# The volume per atom, maximum atomic spin moment, formation energy and band gap on the k-point mesh of crystals of space group P4_2/mnm that contain oxygen as calculated

The table below lists the volume per atom, maximum atomic spin moment, formation energy and band gap on the k-point mesh of 7 crystals of space group P4_2/mnm that contain oxygen, as I calculated them with PBE+U in VASP. Gaps under 0.1 eV are given as zero.

| crystal | volume per atom (Å³) | max. spin moment of an atom (μB) | formation energy (eV/atom) | gap on the k-point mesh (eV) |
|---|---|---|---|---|
| Ni2SO6 | 9.4 | 1.70 | −1.05 | 0.0 |
| Ni2WO6 | 10.7 | 1.50 | −1.47 | 0.0 |
| Mn2SeO6 | 10.7 | 3.92 | −1.52 | 0.5 |
| Cr2IrO6 | 10.6 | 2.82 | −1.83 | 0.0 |
| Cr2OsO6 | 10.7 | 2.89 | −1.95 | 0.0 |
| MnRe2O6 | 11.7 | 4.56 | −1.97 | 0.0 |
| Cr2ReO6 | 10.8 | 3.00 | −2.21 | 0.2 |

The formation energy of Ni2SO6, −1.05 eV/atom, is the highest in the table, and that of Cr2ReO6, −2.21 eV/atom, is the lowest. Crystals with a higher formation energy mostly have a smaller volume per atom. I note Ni2WO6 and Cr2IrO6 as one departure from the rule. The formation energy of Ni2WO6 (−1.47 eV/atom) is higher than that of Cr2IrO6 (−1.83 eV/atom), and still its volume per atom, 10.7 Å³, is larger than 10.6 Å³. For the crystals that contain chromium, 3 in all, the formation energy averages −2.00 eV/atom, while the others average −1.50 eV/atom.